# Calculated minimum optical phonon frequency, formation energy and transverse speed of sound of crystals that contain silicon

Listed below are the minimum optical phonon frequency, formation energy and transverse speed of sound of 14 crystals that contain silicon, as calculated with PET-OMat-S in UPET. No calculation is required for the mean atomic mass, which is determined by the formula.

| crystal | structure | min. optical phonon at Γ (cm⁻¹) | formation energy (eV/atom) | transverse speed of sound (km/s) | mean atomic mass (u) |
|---|---|---|---|---|---|
| TiPt7Si5Ge3 | Pm | 30 | -0.572 | 2.0 | 110.7 |
| Hf3PtSi4 | Pm | 68 | -0.620 | 2.2 | 105.4 |
| CdFe6Si | R-3m | 106 | 0.040 | 2.3 | 59.4 |
| MnPtSiGe | P2_1 | 85 | -0.298 | 2.3 | 87.7 |
| TaSi3Ge4 | P-43m | 78 | 0.395 | 2.3 | 69.5 |
| Co3PtSi3Ge | R3 | 91 | -0.428 | 2.7 | 66.1 |
| VWSi | I4mm | 194 | -0.217 | 2.8 | 87.6 |
| Co3PtSi4 | Pm | 112 | -0.558 | 3.2 | 60.5 |
| Ti2V2PdSi3 | Pmmm | 106 | -0.482 | 3.3 | 48.5 |
| LaYAl2Si2 | Imm2 | 97 | -0.626 | 3.4 | 56.3 |
| Zn4Si2GeSnN8 | P1 | 117 | -0.468 | 4.1 | 38.8 |
| VWSi4 | Cmmm | 174 | -0.381 | 4.4 | 57.9 |
| TiSiC2 | Cm | 56 | -0.109 | 4.4 | 25.0 |
| Si3N4 | P6_3/m | 178 | -1.161 | 6.1 | 20.0 |

Values of the transverse speed of sound range from 2.0 km/s for TiPt7Si5Ge3 to 6.1 km/s for Si3N4. Crystals with a higher transverse speed of sound tend to have a lower mean atomic mass.

Counter to the trend, VWSi shows a mean atomic mass of 87.6 u, which is higher than the 59.4 u found for CdFe6Si, even though VWSi has the higher transverse speed of sound (2.8 km/s against 2.3 km/s). Averaged over the 5 crystals that contain platinum, the transverse speed of sound is 2.5 km/s. For the other crystals, the average is 3.7 km/s.